Table of crystals of space group R-3m that contain tungsten with their density of states near the Fermi level and formation energy

For 19 crystals of space group R-3m that contain tungsten, the table gives the density of states near the Fermi level and formation energy that PBEsol calculations in VASP 6.6.1 yield.

| crystal | DOS within 0.2 eV of the Fermi level (states/eV per atom) | formation energy (eV/atom) |
|---|---|---|
| Ru3W | 1.45 | 0.4170 |
| TaW4 | 0.39 | −0.0804 |
| Rh2W2C | 0.78 | −0.0664 |
| Ta2Nb2WC5 | 0.37 | −0.4889 |
| Ti2V2WC5 | 0.34 | −0.6018 |
| CoNiW4 | 1.09 | 0.7553 |
| Ta4W3 | 0.88 | 0.3255 |
| In2FeCu4W | 0.86 | 0.3553 |
| Ta2Nb2WSi5 | 0.63 | −0.0282 |
| Ta2Nb2WGe5 | 0.72 | 0.1326 |
| ZrTi2WC4 | 0.28 | −0.6800 |
| WB2 | 0.30 | −0.3831 |
| Nb3W | 1.09 | −0.0273 |
| Nb4W3 | 0.97 | 0.3548 |
| RuW | 0.92 | 0.1565 |
| Ta2Nb2WP5 | 0.72 | −0.4014 |
| Hf4WSi5 | 0.29 | −0.3924 |
| W3Mo4 | 0.78 | 0.3969 |
| WMoC2 | 0.57 | 0.1395 |

The lowest density of states near the Fermi level belongs to ZrTi2WC4 (0.28 states/eV per atom), the highest density of states near the Fermi level to Ru3W (1.45 states/eV per atom). When we move to crystals whose density of states near the Fermi level is higher, the formation energy mostly becomes higher too. Nb3W runs against this tendency: its density of states near the Fermi level is higher than that of W3Mo4 (1.09 states/eV per atom against 0.78 states/eV per atom), yet its formation energy is lower (−0.0273 eV/atom against 0.3969 eV/atom). Another exception comes from Rh2W2C and WMoC2. The density of states near the Fermi level of Rh2W2C is higher (0.78 states/eV per atom versus 0.57 states/eV per atom), yet Rh2W2C has a lower formation energy than WMoC2, with −0.0664 eV/atom compared with 0.1395 eV/atom.